Below are calculated band gaps for 16 crystals of space group Pm that contain nitrogen. The calculations used SCAN and ran in VASP 6.6.1. The atom positions and cell shapes come from an earlier relaxation with r2SCAN. One column needs no calculation. The mean atomic mass comes straight from the formula.

```
crystal      band gap (eV)  mean atomic mass (u)
Si5GeN8              4.600                    23
GaAl3N4              4.106                    26
Si5SnN8              3.469                    27
HfSi5N8              3.393                    31
Al3InPN3             0.178                    34
HfSi3Ge2N8           2.999                    37
Al3InAsN3            0.000                    39
AlIn2BN4             1.268                    40
YScAlInN4            1.786                    41
Sc3Ga3In2N8          1.621                    43
Zr2CN                0.000                    52
V2WCN2               0.000                    54
Nb2WCN2              0.000                    68
Zr2HfTiN2            0.000                    73
Hf2Nb2CN3            0.000                    75
TaW5N6               0.000                    99
```

- There is a clear trend. A higher mean atomic mass tends to come with a smaller band gap. A few crystals may break it.
- The tendency does not hold for YScAlInN4 and Al3InPN3. With 41 u against 34 u, YScAlInN4 has the higher mean atomic mass, but with 1.786 eV against 0.178 eV, its band gap is larger.
- Sc3Ga3In2N8 and Al3InAsN3 also go against the trend. Sc3Ga3In2N8 has the higher mean atomic mass, 43 u against 39 u. Yet its band gap is larger, at 1.621 eV against 0.000 eV.
- Group the crystals by whether they contain silicon. The 4 that do have a mean band gap of 3.615 eV. The others have 0.747 eV.